## Overview of ionisation energy, surface energy and minimum direct gap for films with (11-20) faces

The table below lists the ionisation energy, surface energy and minimum direct gap of 11 films with (11-20) faces, all calculated with PBE in Quantum ESPRESSO 7.5.

| crystal | crystal structure | film | ionisation energy (eV) | surface energy (J/m²) | minimum direct gap (eV) |
|---|---|---|---|---|---|
| K2NaCl3(11-20) | P-3m1 | 4.3 Å | 6.1 | 0.210 | 4.526 |
| Na2TaNbO6(11-20) | R-3 | 11.1 Å | 6.4 | 0.836 | 2.870 |
| MgZn2CdS4(11-20) | P3m1 | 6.0 Å | 6.1 | 0.406 | 2.501 |
| LiO(11-20) | P6_3/mmc | 7.9 Å | 4.5 | 0.845 | 1.910 |
| AlIn4As4P(11-20) | R3m | 4.3 Å | 5.3 | 0.396 | 1.721 |
| AlB2P3(11-20) | P3m1 | 3.4 Å | 5.7 | 0.624 | 1.528 |
| Ca2PI(11-20) | R-3m | 17.2 Å | 3.9 | 0.685 | 1.485 |
| BaMg2P2(11-20) | P-3m1 | 6.6 Å | 3.8 | 0.752 | 1.132 |
| AlGa4Sb5(11-20) | R3m | 8.8 Å | 4.6 | 0.455 | 0.913 |
| BeSnAs2(11-20) | R3m | 8.0 Å | 4.9 | 0.582 | 0.502 |
| ScInN2(11-20) | R-3m | 6.6 Å | 4.4 | 1.838 | 0.368 |

K2NaCl3(11-20) comes out with the largest minimum direct gap, at 4.526 eV, while ScInN2(11-20) has the smallest minimum direct gap, at 0.368 eV. There is a rough trend that the minimum direct gap is larger where the ionisation energy is higher. BeSnAs2(11-20) and Ca2PI(11-20) go the other way. Although the ionisation energy of BeSnAs2(11-20) (4.9 eV) is higher than that of Ca2PI(11-20) (3.9 eV), the minimum direct gap of BeSnAs2(11-20) (0.502 eV) is smaller than that of Ca2PI(11-20) (1.485 eV).